Computed values of surface energy and density of states near the Fermi level for films that contain germanium

The 11 films that contain germanium in the table below are compared by their surface energy and density of states near the Fermi level, which were computed with VASP at the PBEsol level.

```
crystal,crystal structure,film,surface energy (J/m²),DOS within 0.2 eV of the Fermi level (states/eV per atom)
TiVSi2Ge2(100),C2,4.2 Å,1.615,0.594
FeGe(001),P2_13,4.6 Å,1.483,0.895
Si2GeC(010),Cm,8.6 Å,0.800,0.149
CoNiSiGe(001),P2_1,4.5 Å,1.396,0.728
Si2Ge3C(100),Imm2,7.2 Å,1.001,0.206
ScNbSiGe(010),Pmc2_1,10.4 Å,2.346,0.739
Li2ZnGe(110),F-43m,8.6 Å,0.736,0.101
WMoSi2Ge2(100),C2/m,8.0 Å,2.128,0.648
WGe2(110),I4/mmm,4.7 Å,1.835,0.929
SrPtGe3(100),I4mm,6.7 Å,0.879,0.485
Ni6Ge2P(10-10),P-62m,5.3 Å,1.898,0.567
```

At 2.346 J/m², the surface energy of ScNbSiGe(010) is the highest in the table, whereas Li2ZnGe(110) has the lowest surface energy, with 0.736 J/m². In most cases, the crystals with a higher density of states near the Fermi level are also the ones whose surface energy is higher, so the two properties tend to rise together. An example that breaks the trend is FeGe(001), whose density of states near the Fermi level of 0.895 states/eV per atom is higher than the 0.648 states/eV per atom of WMoSi2Ge2(100), but whose surface energy of 1.483 J/m² is lower than the 2.128 J/m² of WMoSi2Ge2(100). The crystals CoNiSiGe(001) and ScNbSiGe(010) show that a similar density of states near the Fermi level does not mean a similar surface energy, since their density of states near the Fermi level values are 0.728 states/eV per atom and 0.739 states/eV per atom but their surface energy values are 1.396 J/m² and 2.346 J/m².